Calculated values of defect formation energy and density of states near the Fermi level for copper vacancies

We calculated the defect formation energy and density of states near the Fermi level of 13 copper vacancies with PBE, running Quantum ESPRESSO 7.5, and the values are set out in the table below.

```
crystal  crystal structure                                                                              defect  defect formation energy (eV)  DOS within 0.4 eV of the Fermi level (states/eV per atom)
CuIrMo6             P4/mmm                                                        Cu vacancy, cell of 31 atoms                          2.51                                                       0.90
TiNiCu                I4mm                                                        Cu vacancy, cell of 26 atoms                          1.31                                                       0.56
Co2CuS4             spinel                                                        Cu vacancy, cell of 27 atoms                          1.31                                                       0.58
Ni2Cu            CdI2 type                                                        Cu vacancy, cell of 26 atoms                          1.31                                                       1.27
Cr2CuS4             spinel                                                        Cu vacancy, cell of 27 atoms                          1.22                                                       0.45
AlCuPt2               Pmmm                 Cu vacancy, +1% biaxial strain in the (100) plane, cell of 31 atoms                          1.19                                                       0.27
Al4CuRh               I422                                                        Cu vacancy, cell of 23 atoms                          1.10                                                       0.44
SrCu5               P6/mmm  Cu vacancy (6-fold site), +3% biaxial strain in the (0001) plane, cell of 35 atoms                          0.69                                                       0.40
CuS2                  Pa-3                                                        Cu vacancy, cell of 23 atoms                          0.57                                                       0.50
Al2NiCu             P4/mmm                                                        Cu vacancy, cell of 31 atoms                          0.41                                                       0.27
Cd5Cu2            P6_3/mmc                                         Cu vacancy (12-fold site), cell of 27 atoms                          0.33                                                       0.28
CuS               P6_3/mmc                                          Cu vacancy (3-fold site), cell of 35 atoms                          0.32                                                       0.39
Cu4SbAs               P4mm                          Cu vacancy (next to 1 As, 4 Cu and 4 Sb), cell of 23 atoms                         -0.04                                                       0.34
```

- Of all the crystals listed, the Cu vacancy in CuIrMo6 had the highest defect formation energy and the Cu vacancy in Cu4SbAs the lowest.
- The density of states near the Fermi level and the defect formation energy went largely together: a higher density of states near the Fermi level usually came with a higher defect formation energy.
- An exception was found in the Cu vacancy in CuS and the Cu vacancy in AlCuPt2. Although the density of states near the Fermi level was higher for the Cu vacancy in CuS (0.39 states/eV per atom) than for the Cu vacancy in AlCuPt2 (0.27 states/eV per atom), the defect formation energy of the Cu vacancy in CuS was lower: 0.32 eV against 1.19 eV.